Here are 14 films with (10-10) faces that contain carbon. For each I give the mean nearest-neighbour distance, work function and density of states near the Fermi level as I calculated them at the PBE level with VASP 6.6.1.

```
crystal          crystal structure                    film  mean nearest-neighbour distance (Å)  work function (eV)  DOS within 0.2 eV of the Fermi level (states/eV per atom)
Ta2C(10-10)              CdI2 type                  10.8 Å                               2.1610               3.664                                                       0.70
ZrHf2CN2(10-10)              P-3m1                   5.6 Å                               2.0744               3.826                                                       0.50
ScVC2(10-10)                  R-3m                   4.4 Å                               1.9058               3.841                                                       0.74
Ta2VC3(10-10)                P-3m1                   8.1 Å                               2.0371               4.174                                                       0.43
TiNbC2(10-10)                 R-3m                   4.5 Å                               2.0306               4.154                                                       0.72
Ta2Nb4C3(10-10)                  –  8 Å, Ta at the surface                               2.1487               3.679                                                       0.95
GePb2C(10-10)               P6_3mc                  10.7 Å                               2.4346               4.288                                                       0.41
Hf2TiC3(10-10)               P-3m1                   8.4 Å                               2.1355               3.646                                                       0.56
TiNb2CN2(10-10)              P-3m1                   5.4 Å                               1.9925               4.015                                                       0.53
Nb2C(10-10)                      –  8 Å, Nb at the surface                               2.1496               3.282                                                       0.88
HfTiC2(10-10)                 R-3m                   4.6 Å                               2.0690               3.644                                                       0.85
TiWC2(10-10)                  R-3m                   3.5 Å                               2.0500               3.930                                                       0.55
Ta2NbC3(10-10)               P-3m1                   8.2 Å                               2.0898               4.222                                                       0.36
Re2C(10-10)               P6_3/mmc                   9.9 Å                               2.1239               5.021                                                       0.50
```

I get the highest density of states near the Fermi level for Ta2Nb4C3(10-10) (0.95 states/eV per atom) and the lowest density of states near the Fermi level for Ta2NbC3(10-10) (0.36 states/eV per atom). There is a loose tendency for crystals with a larger work function to have a lower density of states near the Fermi level. Compare TiNbC2(10-10) with ZrHf2CN2(10-10). The work function of TiNbC2(10-10) is 4.154 eV, that of ZrHf2CN2(10-10) 3.826 eV, but the density of states near the Fermi level of TiNbC2(10-10), 0.72 states/eV per atom, is higher than that of ZrHf2CN2(10-10), 0.50 states/eV per atom.